### On the Drude plasma energy and lattice parameter c of crystals of the NiAs type

In the table that follows, 15 crystals of the NiAs type are listed together with their Drude plasma energy and lattice parameter c. These values were not measured but calculated, with r2SCAN in the unnamed code.

| crystal | Drude plasma energy (eV) | c (Å) |
|---|---|---|
| AlAg | 7.098 | 8.8944 |
| ZrS | 3.712 | 7.0702 |
| TiS | 3.319 | 6.4127 |
| AuSn | 7.487 | 5.5938 |
| TaP | 3.533 | 6.6757 |
| PtSb | 6.485 | 5.5187 |
| PtTe | 7.109 | 5.6113 |
| NbPt | 4.752 | 5.3525 |
| IrSn | 6.442 | 5.6362 |
| AlRh | 6.740 | 7.8497 |
| HfS | 3.888 | 7.0524 |
| NbCu | 2.819 | 4.6845 |
| ZnCu | 9.195 | 8.3166 |
| PdSn | 7.329 | 5.5526 |
| ZrAs | 3.801 | 6.5816 |

The values of the Drude plasma energy were scattered without a clear pattern when set against the lattice parameter c. Of all the crystals listed, ZnCu had the highest Drude plasma energy and NbCu the lowest. The Drude plasma energy increased step by step along the series TiS 3.319 eV, ZrS 3.712 eV, HfS 3.888 eV, in which one element moved down its group and nothing else changed.